The refractive index at 193 nm, refractive index at 589 nm and extinction coefficient at 193 nm given here for 9 crystals of three elements are results of LDA calculations run in Elk. All crystal structures had previously been relaxed using HSE06. The mean atomic mass is not a result of the calculations but follows from the formula.

```
crystal                    refractive index at 193 nm  refractive index at 589 nm  mean atomic mass (u)  extinction coefficient at 193 nm
MgSiO3 (R-3)                                      2.1                       1.809                 20.08                              0.06
NaCdF3 (cubic perovskite)                         1.4                       1.535                 38.48                              0.50
Ca4H3F5 (P-43m)                                   1.9                       1.741                 21.53                              0.53
RbCdF3 (cubic perovskite)                         1.7                       1.616                 50.97                              0.62
CaHF (half-Heusler)                               2.1                       1.802                 20.03                              0.64
Ca4H7F (P-43m)                                    1.7                       2.118                 15.53                              1.02
Ba2SnO4 (I4/mmm)                                  2.3                       2.223                 65.34                              1.05
Ge3PbTe4 (R3m)                                    0.8                       5.266                116.94                              1.62
CaAg2S2 (P-3m1)                                   1.9                       2.974                 63.99                              1.78
```

- Among these crystals, the refractive index at 589 nm is highest for Ge3PbTe4 (5.266) and lowest for NaCdF3 (1.535).
- In general, the refractive index at 589 nm is higher where the extinction coefficient at 193 nm is higher.
- Compared with MgSiO3, RbCdF3 goes against the tendency. Its extinction coefficient at 193 nm is higher (0.62 against 0.06), but its refractive index at 589 nm is lower (1.616 against 1.809).
- The 5 crystals that contain fluorine have a mean refractive index at 589 nm of 1.762. The others have a mean refractive index at 589 nm of 3.068.